## Calculated band gap and volume per atom of crystals of space group Amm2

For 12 crystals of space group Amm2, the band gap and volume per atom listed here were calculated with PW91, using VASP 6.6.1.

| crystal | band gap (eV) | volume per atom (Å³) |
|---|---|---|
| KTaO3 | 2.11 | 13.08 |
| KNbO3 | 1.99 | 13.65 |
| KScHf2O6 | 3.41 | 13.99 |
| KLaHf2O6 | 3.52 | 14.09 |
| SnPbO3 | 0.90 | 14.34 |
| KHf2BiO6 | 3.47 | 14.39 |
| TaWSi3Ge | 0.00 | 14.73 |
| PbZrO3 | 2.68 | 14.98 |
| Zr3Co2WSi3 | 0.00 | 15.60 |
| Y2Re4SiGeC2 | 0.00 | 16.09 |
| Zr3Ru2WSi3 | 0.00 | 16.33 |
| SiGe7 | 0.00 | 23.61 |

A larger volume per atom is, for the most part, accompanied by a smaller band gap. An exception appears with KHf2BiO6 and KNbO3. Although KHf2BiO6 has the larger volume per atom (14.39 Å³ against 13.65 Å³), its band gap of 3.47 eV is larger than the 1.99 eV of KNbO3. PW91 usually gives volumes slightly larger than measured, and so densities slightly too low.